This entry covers 9 crystals that contain scandium. Their minimum direct gap, volume per atom, effective hole mass and effective electron mass come from r2SCAN calculations run in the unnamed code.

```
crystal      structure  minimum direct gap (eV)  volume per atom (Å³)  hole mass (mₑ)  electron mass (mₑ)
Sc2TaNbO8          I-4                    4.192                10.901             1.8               2.361
Sc4GaN5           Immm                    1.230                11.021             0.4               0.323
YSc3InN5          Imm2                    1.112                12.304             0.5               0.338
Sc2TaVO8           I-4                    2.878                10.689             2.2               3.419
ScIn2BN4          P3m1                    0.949                13.133             0.5               0.207
ScPSe2S2            C2                    1.272                25.215             1.2               1.016
ScInC3N6           R3c                    3.215                13.812             1.2               1.058
Sc3AgAs2Se2      P-4m2                    1.662                27.887             1.0               1.429
YScO3           Pmn2_1                    2.792                11.656             2.3               0.735
```

Of all the crystals listed, Sc2TaNbO8 comes out with the largest minimum direct gap (4.192 eV), while ScIn2BN4 has the smallest (0.949 eV). Crystals with a larger minimum direct gap mostly have a larger effective electron mass as well. It does not hold for Sc2TaNbO8 and Sc2TaVO8. Here the crystal with the larger minimum direct gap, Sc2TaNbO8 (4.192 eV against 2.878 eV), is also the one whose effective electron mass is smaller (2.361 mₑ against 3.419 mₑ).